### Crystals that contain niobium, density, mean nearest-neighbour distance, maximum zone-centre phonon frequency without LO shift and formation energy

Table of density, mean nearest-neighbour distance, maximum zone-centre phonon frequency without LO shift and formation energy for 12 crystals that contain niobium. The calculations were done in SIESTA with RPBE.

```
crystal    structure  density (g/cm³)  mean nearest-neighbour distance (Å)  max. phonon at Γ, no LO shift (cm⁻¹)  formation energy (eV/atom)
NbGe2Sn        P-4m2              5.0                               2.6310                                251.35                      0.5268
Nb4Cu3Ir      P4/mmm             10.0                               2.7819                                257.52                     -0.0733
NbMo7           C2/m              9.7                               2.7569                                263.74                     -0.0474
TiNbCl6        Fm-3m              2.6                               2.4257                                353.78                     -1.3670
NbN        rock salt              8.1                               2.2247                                354.61                     -1.0036
HfNbCl6        Fm-3m              3.3                               2.4714                                366.90                     -1.4039
NbAl2         P6/mmm              4.9                               2.6812                                376.35                     -0.2327
NbP           I4_1md              6.3                               2.5569                                378.84                     -0.9987
Cs2TaNbO6     P4/mmm              7.3                               2.2545                                615.35                     -2.3257
Ba2NbAlO6      Fm-3m              6.1                               2.1848                                714.50                     -2.8739
Na2TaNbO6     P4/mmm              5.4                               2.1630                                842.13                     -2.5710
TaNbAg2O6         R3              7.5                               2.0588                                868.51                     -1.8723
```

The maximum zone-centre phonon frequency without LO shift of TaNbAg2O6 is highest in the table at 868.51 cm⁻¹, while that of NbGe2Sn is lowest at 251.35 cm⁻¹. In most cases the crystal with the higher formation energy has the lower maximum zone-centre phonon frequency without LO shift. Not every pair follows it. For NbAl2 the formation energy is -0.2327 eV/atom and for TiNbCl6 it is -1.3670 eV/atom, but the maximum zone-centre phonon frequency without LO shift of NbAl2 (376.35 cm⁻¹) is higher than that of TiNbCl6 (353.78 cm⁻¹). Splitting the table: the 4 crystals that contain oxygen average 760.12 cm⁻¹ in maximum zone-centre phonon frequency without LO shift, the rest 325.39 cm⁻¹.